**Table of density of states near the Fermi level and transverse speed of sound for crystals of space group Fm-3m**

Calculations with PBEsol in VASP 6.6.1 gave the density of states near the Fermi level and transverse speed of sound of 9 crystals of space group Fm-3m, which are collected in this table.

<table>
<tr><th>crystal</th><th>DOS within 0.2 eV of the Fermi level (states/eV per atom)</th><th>transverse speed of sound (km/s)</th></tr>
<tr><td>Ni7Au</td><td>1.70</td><td>2.83</td></tr>
<tr><td>AuPt7</td><td>1.51</td><td>1.76</td></tr>
<tr><td>Pd7Sb</td><td>1.19</td><td>1.93</td></tr>
<tr><td>Mg2Sc6O</td><td>1.07</td><td>3.76</td></tr>
<tr><td>Tl2WCl6</td><td>1.07</td><td>1.22</td></tr>
<tr><td>LiAg7</td><td>0.29</td><td>1.95</td></tr>
<tr><td>Ba2TiRuO6</td><td>0.27</td><td>3.98</td></tr>
<tr><td>SrCaNb2O6</td><td>0.24</td><td>3.80</td></tr>
<tr><td>Ba2TiNbO6</td><td>0.22</td><td>4.06</td></tr>
</table>

The density of states near the Fermi level ranged from 0.22 states/eV per atom for Ba2TiNbO6 to 1.70 states/eV per atom for Ni7Au. Where the density of states near the Fermi level was higher, the transverse speed of sound was usually lower. Ni7Au and Tl2WCl6 went against this. With a density of states near the Fermi level of 1.70 states/eV per atom, Ni7Au exceeded Tl2WCl6, at 1.07 states/eV per atom, yet the transverse speed of sound of Ni7Au was 2.83 km/s and thus higher than the 1.22 km/s of Tl2WCl6. Splitting the table into the 4 crystals that contain oxygen and the rest gave mean densities of states near the Fermi level of 0.45 states/eV per atom and 1.15 states/eV per atom.